Computed surface energy, electron affinity and minimum direct gap of selected films that contain sulfur

This table covers 12 films that contain sulfur. For each of them it gives the surface energy, electron affinity and minimum direct gap. The values come from PBEsol calculations run in GPAW.

```
crystal	crystal structure	film	surface energy (J/m²)	electron affinity (eV)	minimum direct gap (eV)
RbLiS(100)	P4/nmm	13.1 Å	0.41	1.54	2.393
BaNa2S2(11-20)	P-3m1	6.8 Å	0.57	2.20	2.139
MgZn2S3(11-20)	P3m1	5.8 Å	0.58	3.37	2.658
Zn2SeS(100)	Pmn2_1	5.8 Å	0.44	3.52	2.532
SnS(110)	rock salt	8.1 Å	0.24	3.75	0.903
AlCuS2(110)	I-42d	7.4 Å	0.61	3.90	1.956
ScCuS2(11-20)	P3m1	9.3 Å	0.75	3.90	1.135
CdZnS2(11-20)	R3m	5.9 Å	0.47	3.91	2.023
AgBi2S3Cl(010)	P2_1/m	4.0 Å	0.28	3.93	1.524
PbSnS2(10-10)	R-3m	8.3 Å	0.41	4.19	0.460
Pb2SeS(11-20)	P3m1	6.3 Å	0.50	4.21	0.567
CdS(10-10)	NiAs type	6.6 Å	0.50	4.78	0.866
```

A crystal's surface energy gives no clear hint of its minimum direct gap in this set. Sorted by surface energy, the table starts with SnS(110) at 0.24 J/m². It ends with ScCuS2(11-20) at 0.75 J/m².